**The lattice parameter a, density and band gap of crystals of space group P3m1 that contain chlorine**

Collected here are the lattice parameter a, density and band gap of 6 crystals of space group P3m1 that contain chlorine, as obtained from PBE+D3(BJ) calculations in the unnamed code.

```
crystal    a (Å)  density (g/cm³)  band gap (eV)
Y2Bi2NCl    3.51              7.4            0.0
Y2Bi2PCl    3.84              6.5            0.0
Y2Bi2AsCl   3.90              6.8            0.0
Y2Bi2SbCl   4.10              6.7            0.0
SnSbCl      4.34              5.1            0.0
NaInCl4     4.43              3.2            0.4
```

In most cases, a crystal with a larger lattice parameter a has a lower density. Y2Bi2AsCl and Y2Bi2PCl run against this tendency: the lattice parameter a of Y2Bi2AsCl is larger (3.90 Å against 3.84 Å), yet its density is higher (6.8 g/cm³ against 6.5 g/cm³). At one end of the range lies NaInCl4, with a lattice parameter a of 4.43 Å. At the other lies Y2Bi2NCl, with 3.51 Å.